### A table of crystals of space group P6/mmm: Poisson's ratio, density and elastic constant C12

The table below lists the Poisson's ratio, density and elastic constant C12 of 18 crystals of space group P6/mmm, all calculated with PET-OMAD-S in UPET.

| crystal | Poisson's ratio | density (g/cm³) | C12 (GPa) |
|---|---|---|---|
| SrIn2 | 0.26 | 6.1 | 23 |
| LiZn2 | 0.28 | 5.3 | 34 |
| CaZn5 | 0.26 | 6.1 | 44 |
| LaGa2 | 0.25 | 6.7 | 45 |
| Hf3NbB8 | 0.16 | 10.4 | 50 |
| SrZn2Cu3 | 0.31 | 7.0 | 52 |
| ScB2 | 0.12 | 3.7 | 54 |
| LaHg2 | 0.31 | 11.9 | 54 |
| LaZn5 | 0.29 | 7.4 | 55 |
| BaSi2 | 0.35 | 4.4 | 56 |
| ZnBe5 | 0.17 | 3.3 | 73 |
| YCu5 | 0.32 | 7.9 | 82 |
| AlB2 | 0.26 | 3.2 | 97 |
| NbB2 | 0.21 | 7.0 | 99 |
| HfTa3B8 | 0.21 | 12.2 | 102 |
| YSi2 | 0.39 | 4.3 | 113 |
| TaAl2 | 0.32 | 8.2 | 118 |
| VB2 | 0.18 | 5.2 | 128 |

Of all the crystals here, HfTa3B8 has the highest density, at 12.2 g/cm³, and AlB2 the lowest density, at 3.2 g/cm³. In this table, the density does not rise or fall in any consistent way with the Poisson's ratio. Among the 3 crystals that contain lanthanum, the mean density comes to 8.7 g/cm³, whereas the other crystals average 6.3 g/cm³.